### Crystals of space group P6_3: densities

Calculated values of densities are tabulated for 7 crystals of space group P6_3. The method is PBE and the program VASP. The mean atomic mass is fixed by the formula and is not an output of the calculations.

```
crystal,mean atomic mass (u),density (g/cm³)
InI3O9,49,4.8
LiIO3,36,4.3
NaAlSiO4,20,2.3
AlI3O9,42,4.7
AgIO3,57,5.2
SnSiO4,35,2.9
CsLiSO4,34,3.3
```

The highest density belongs to AgIO3 (5.2 g/cm³) and the lowest to NaAlSiO4 (2.3 g/cm³). There is a general tendency for the density to increase with the mean atomic mass. SnSiO4 and CsLiSO4 go against this: SnSiO4 has the higher mean atomic mass (35 u against 34 u), yet its density is lower (2.9 g/cm³ against 3.3 g/cm³). The volume per atom of SnSiO4 is 19.82 Å³, compared with 16.97 Å³ for CsLiSO4. This larger volume outweighs its heavier atoms, so SnSiO4 is the less dense. The 4 crystals that contain iodine have a mean density of 4.8 g/cm³. The others average 2.8 g/cm³.